Crystals that contain cadmium compared by band gaps

Using LDA (VWN) in FLEUR MaX-R8.1, we computed the band gaps of 17 crystals that contain cadmium. The table summarizes what came out. Structural relaxation was done separately, with r2SCAN, ahead of the calculations reported here. Unlike the other columns, the mean atomic mass needs no calculation, since the formula alone determines it.

```
crystal       structure  mean atomic mass (u)  band gap (eV)
HfCdO3              R-3                    68          2.863
GaInCdSe4           I-4                    88          0.987
CdPbSe2            P3m1                   119          0.840
CdPbTe2            P3m1                   144          0.727
MgCd2Se3           P3m1                    81          0.711
AlTlCdTe4           I-4                   122          0.483
KCdP             P4/nmm                    61          0.384
CdP4             P2_1/c                    47          0.351
CdPbSe2            R-3m                   119          0.308
Cd2HgS3           I-4m2                    87          0.261
CsCdP            P4/nmm                    92          0.255
Mg2CdH6           Fm-3m                    19          0.000
MgCdGe     half-Heusler                    70          0.000
CdSnPb             Fmmm                   146          0.000
Cd2HgTe3           P3m1                   135          0.000
HgCdSe2          P4/mmm                   118          0.000
ZnCd3O4           P-43m                    58          0.000
```

Knowing the mean atomic mass of a crystal in this set does not tell you much about its band gap.

Expect band gaps from LDA (VWN) to be smaller than measured values in most cases.